Calculated distance to the site's neighbours, maximum gap near the Fermi level and change in volume per atom of point defects in crystals that contain oxygen

The table lists the distance to the site's neighbours, maximum gap near the Fermi level and change in volume per atom of 14 point defects in crystals that contain oxygen, which we calculate with PBEsol in VASP.

| crystal | crystal structure | defect | mean distance to neighbours (Å) | max. gap near the Fermi level (eV) | change in volume (%) |
|---|---|---|---|---|---|
| TaNO | P2_1/c | Se-doped, cell of 24 atoms | 2.42 | 1.454 | 6.6 |
| Mg5ZnO6 | P31m | 20% Ga | 1.92 | 2.275 | 2.7 |
| ZnSnO3 | R3c | Al-doped, cell of 40 atoms | 1.96 | 1.442 | -2.2 |
| SiGeO4 | P-42_1m | Ga-doped, cell of 24 atoms | 1.94 | 3.137 | 1.0 |
| Mg4ZnO5 | Immm | Cl-doped, cell of 50 atoms | 2.38 | 3.014 | 4.2 |
| LuYTa2O8 | C2 | Ir-doped, cell of 24 atoms | 1.94 | 1.456 | 0.0 |
| CaSO4 | Cmcm | 25% Y | 2.45 | 5.816 | 0.8 |
| YTaO4 | P2/c | H-doped, cell of 24 atoms | 1.89 | 3.661 | -0.3 |
| LaYO3 | P3m1 | 16.7% Ca | 2.29 | 4.100 | 0.6 |
| SrTiO3 | cubic perovskite | 25% Gd | 2.14 | 2.167 | 9.0 |
| ScAl3O6 | P-3m1 | 16.7% Sn | 2.23 | 1.677 | 6.3 |
| TiO2 | P4_2/mnm | N-doped, cell of 24 atoms | 1.99 | 1.212 | 0.7 |
| Ta2O5 | Pbam | Nb-doped, cell of 28 atoms | 1.92 | 2.864 | 0.0 |
| ZrTiPb2O6 | I4mm | Ta-doped, cell of 40 atoms | 2.01 | 2.148 | -0.9 |

In this table, maximum gap near the Fermi level and distance to the site's neighbours show no clear relation. Of all entries, CaSO4 with 25% Y shows the largest maximum gap near the Fermi level (5.816 eV) and N-doped TiO2 the smallest maximum gap near the Fermi level (1.212 eV).